The table below lists 6 films that contain sulfur with their ionisation energy, minimum direct gap and electron affinity, all calculated with optB88-vdW in SIESTA 5.4.2. All structures had first been relaxed with PBEsol, and the calculations were then done on those structures.

| crystal | crystal structure | film | ionisation energy (eV) | minimum direct gap (eV) | electron affinity (eV) |
|---|---|---|---|---|---|
| InBiS3(010) | P2_1/m | 7.7 Å | 5.7 | 1.894 | 3.992 |
| Sn2TeS(11-20) | R-3m | 4.3 Å | 4.8 | 1.353 | 3.703 |
| Pb2SeS(11-20) | P3m1 | 6.3 Å | 4.7 | 0.640 | 4.220 |
| Sn2SeS(11-20) | R-3m | 8.3 Å | 4.6 | 0.887 | 3.846 |
| SrCa4S5(11-20) | R-3m | 8.1 Å | 4.3 | 2.518 | 2.003 |
| BaZnSO(100) | Cmcm | 7.8 Å | 4.3 | 2.268 | 2.024 |

Crystals with a larger electron affinity mostly have a smaller minimum direct gap, although this is a tendency rather than a strict rule. Compare InBiS3(010) with Sn2TeS(11-20). Although the electron affinity of InBiS3(010) (3.992 eV) is larger than that of Sn2TeS(11-20) (3.703 eV), the minimum direct gap of InBiS3(010) (1.894 eV) is larger than that of Sn2TeS(11-20) (1.353 eV). For the minimum direct gap, the two extremes are SrCa4S5(11-20), at 2.518 eV, and Pb2SeS(11-20), at 0.640 eV.